# Computed electron affinity, ionisation energy and band gap across films with (11-20) faces

We ran LDA calculations in CP2K for 10 films with (11-20) faces, and the table shows the resulting electron affinity, ionisation energy and band gap. Before these calculations, the crystal structures had been relaxed with PBEsol.

```
crystal          crystal structure             film  electron affinity (eV)  ionisation energy (eV)  band gap (eV)
SiGe3(11-20)                  P3m1  5.9 Å, H-capped                    2.79                   4.769            2.0
Si3Ge2Sn(11-20)               P3m1  6.0 Å, H-capped                    3.13                   4.634            1.5
AlAgO2(11-20)                 R-3m            8.6 Å                    4.11                   5.546            1.4
ZnCd3Se4(11-20)               P3m1           10.5 Å                    4.44                   5.820            1.4
YAlN2(11-20)                  R-3m            6.4 Å                    2.22                   3.563            1.3
Al3InN4(11-20)                P3m1            4.8 Å                    4.39                   5.494            1.1
AlInSbAs(11-20)                R3m            3.9 Å                    4.09                   5.040            1.0
GeSn3C2(11-20)                P3m1            3.7 Å                    4.38                   4.941            0.6
ZnGeN2(11-20)                  R3m            9.5 Å                    5.38                   5.681            0.3
SiPbC2(11-20)                 P3m1            6.8 Å                    4.87                   5.106            0.2
```

Of all entries, SiPbC2(11-20) has the smallest band gap and SiGe3(11-20) the largest, at 0.2 eV and 2.0 eV respectively. There is a general trend in the table for the band gap to be smaller where the electron affinity is larger. An example that goes the other way: the electron affinity of ZnCd3Se4(11-20) (4.44 eV) is larger than that of AlInSbAs(11-20) (4.09 eV), and still ZnCd3Se4(11-20) has a larger band gap, 1.4 eV compared with 1.0 eV. The same happens with Si3Ge2Sn(11-20) and YAlN2(11-20). Although Si3Ge2Sn(11-20) has a larger electron affinity than YAlN2(11-20) (3.13 eV versus 2.22 eV), its band gap of 1.5 eV is larger than that of YAlN2(11-20), which is 1.3 eV. For ZnCd3Se4(11-20) and GeSn3C2(11-20) the electron affinity is almost the same (4.44 eV versus 4.38 eV), yet the band gap of ZnCd3Se4(11-20) is 1.4 eV and that of GeSn3C2(11-20) is 0.6 eV.